Crystals that contain aluminium and their calculated band gaps

The following values of band gaps were obtained from LDA calculations in SIESTA for 7 crystals that contain aluminium. Prior to the calculations, each crystal structure had been relaxed with PBE. The column of mean atomic mass requires no calculation, as it is determined by the formula.

| crystal | structure | mean atomic mass (u) | band gap (eV) |
|---|---|---|---|
| AlIr | P3m1 | 109.6 | 0.0 |
| AlAgTe2 | R-3m | 97.5 | 0.0 |
| Al3CoN | R3m | 30.8 | 0.0 |
| AlGaAu2S4 | I-4 | 77.4 | 0.4 |
| MgAl2N2 | R-3m | 21.3 | 0.7 |
| AlBN2 | R3m | 16.5 | 3.1 |
| Al3BN4 | P3m1 | 18.5 | 4.4 |

The table shows a tendency for the band gap to be smaller in crystals whose mean atomic mass is higher. One exception concerns AlGaAu2S4 and Al3CoN. The mean atomic mass is higher for AlGaAu2S4 (77.4 u) than for Al3CoN (30.8 u), while the band gap of AlGaAu2S4, at 0.4 eV, is larger than that of Al3CoN, at 0.0 eV. Averaged over the 4 crystals that contain nitrogen, the band gap is 2.1 eV. For the remaining crystals the mean is 0.1 eV.